## Table of maximum atomic spin moment and formation energy for crystals that contain chromium

The table lists the maximum atomic spin moment and formation energy of 11 crystals that contain chromium, as calculated with PBE in VASP.

| crystal | structure | max. spin moment of an atom (μB) | formation energy (eV/atom) |
|---|---|---|---|
| CrCd2FePt2 | R3m | 3.54 | 0.208 |
| Cr3NiO6 | R3 | 2.69 | -1.681 |
| LaCrSn4 | Pmma | 2.67 | -0.197 |
| Cr6PdRuN2 | P4/mmm | 2.31 | -0.203 |
| NbCr3Rh2C | I-42d | 1.69 | 0.083 |
| V2CrCo6Ni3 | R-3m | 1.52 | -0.135 |
| Ta2CrN3 | P-6 | 1.49 | -0.778 |
| Cr8PdSi2Sb4 | I-42m | 1.40 | 0.026 |
| TiCrP4 | Pnnm | 1.09 | -0.492 |
| CrAsP3 | C2/c | 0.03 | -0.183 |
| CrMo3B3 | Cmcm | 0.00 | -0.441 |

Knowing the maximum atomic spin moment of a crystal in this table gives no clear indication of its formation energy.